# Computed density and volume per atom in crystals that contain nickel

Calculations with LDA, performed in CP2K, provide the density and volume per atom of the 13 crystals that contain nickel gathered in the following table. The mean atomic mass is not a result of the calculations but follows directly from the chemical formula.

| crystal | density (g/cm³) | volume per atom (Å³) | mean atomic mass (u) |
|---|---|---|---|
| Al8NiCuMo2 (P4/mmm) | 4.410 | 16.63 | 44 |
| Ni3S4 (Fd-3m) | 5.173 | 13.96 | 43 |
| Al4CoNi3Si4 (Cm) | 4.749 | 13.27 | 38 |
| CoNiAs2 (Pmma) | 8.390 | 13.23 | 67 |
| NiSi2 (I4/mcm) | 5.353 | 11.88 | 38 |
| AlNi (Cmcm) | 6.079 | 11.70 | 43 |
| Co3NiGe4 (R3) | 9.331 | 11.70 | 66 |
| CoNi3Si3Ge (Pm) | 6.963 | 11.68 | 49 |
| ZnCo3NiCu3 (P-6m2) | 9.471 | 10.77 | 61 |
| Mn2CoNiP2 (Pmn2_1) | 7.548 | 10.61 | 48 |
| MnNi (Amm2) | 9.044 | 10.43 | 57 |
| AlNi6Si (P4/mmm) | 8.221 | 10.28 | 51 |
| Mg2Co3Ni3C2 (P-4m2) | 6.883 | 10.27 | 43 |

A higher mean atomic mass generally goes along with a higher density in this set. Among the departures from this tendency is Al8NiCuMo2. Its mean atomic mass of 44 u exceeds the 38 u of NiSi2, whereas its density (4.410 g/cm³) is lower than the 5.353 g/cm³ found for NiSi2. Density is the mean atomic mass divided by the volume per atom, so heavier atoms can be offset by a larger volume. This is what happens for Al8NiCuMo2, whose volume per atom is 16.63 Å³, compared with 11.88 Å³ for NiSi2, making Al8NiCuMo2 the less dense crystal.

As a rule, LDA slightly underestimates volumes, which makes the resulting densities slightly too high.